**Crystals of space group P-3m1: calculated elastic constant C11, maximum zone-centre phonon frequency without LO shift and Poisson's ratio**

Calculations with PET-OMat-S in UPET 0.3.1 yielded the elastic constant C11, maximum zone-centre phonon frequency without LO shift and Poisson's ratio of 6 crystals of space group P-3m1, which are listed below.

```
crystal,C11 (GPa),"max. phonon at Γ, no LO shift (cm⁻¹)",Poisson's ratio
ZrWMo2N4,498,792,0.23
Sc5VN6,406,634,0.19
Ti4V2CN,255,631,0.35
ZrRu2N3,534,594,0.29
Ti3MoGe2,236,303,0.34
Ba3SeS2,68,223,0.26
```

The maximum zone-centre phonon frequency without LO shift ranges from 223 cm⁻¹ for Ba3SeS2 to 792 cm⁻¹ for ZrWMo2N4. The data suggest that the maximum zone-centre phonon frequency without LO shift is generally higher in crystals whose elastic constant C11 is higher. An exception is ZrRu2N3: its elastic constant C11 (534 GPa) is higher than that of Sc5VN6 (406 GPa), yet its maximum zone-centre phonon frequency without LO shift (594 cm⁻¹) is lower than that of Sc5VN6 (634 cm⁻¹).